Calculated band gap, ionisation energy and electron affinity for films with (001) faces

For 10 films with (001) faces, band gap, ionisation energy and electron affinity were calculated with PBE using VASP 6.6.1. The results are listed below.

```
crystal        crystal structure                     film  band gap (eV)  ionisation energy (eV)  electron affinity (eV)
GeSnO4(001)               P2_1/c                   10.3 Å            1.1                    7.21                    6.13
CrO2(001)               P4_2/mnm                    4.4 Å            0.5                    6.42                    5.93
KIO4(001)                 I4_1/a                    9.7 Å            2.5                    7.84                    5.34
Ge3SeO5(001)                   –  11 Å, Se at the surface            1.2                    6.31                    5.09
MgZnCdO3(001)                  –   9 Å, Cd at the surface            0.2                    4.45                    4.26
PbTe(001)              rock salt                    9.8 Å            0.9                    4.60                    3.72
SiGe4(001)                  C2/m          5.5 Å, H-capped            2.0                    5.18                    3.16
LuN(001)               rock salt                   14.3 Å            0.2                    3.34                    3.12
Li2HIO(001)                 Pnma                    9.9 Å            3.7                    5.75                    2.02
KNaTe(001)                  Pnma                   18.8 Å            1.8                    3.56                    1.75
```

Electron affinity generally follows ionisation energy: crystals whose ionisation energy is higher mostly have a larger electron affinity. Li2HIO(001) and MgZnCdO3(001) run against this tendency. Li2HIO(001) has the higher ionisation energy, 5.75 eV against 4.45 eV, yet its electron affinity is smaller: 2.02 eV against 4.26 eV. Mean electron affinity is 4.79 eV for the 6 crystals that contain oxygen and 2.94 eV for the rest. Of all entries, GeSnO4(001) shows the largest electron affinity and KNaTe(001) the smallest: 6.13 eV against 1.75 eV.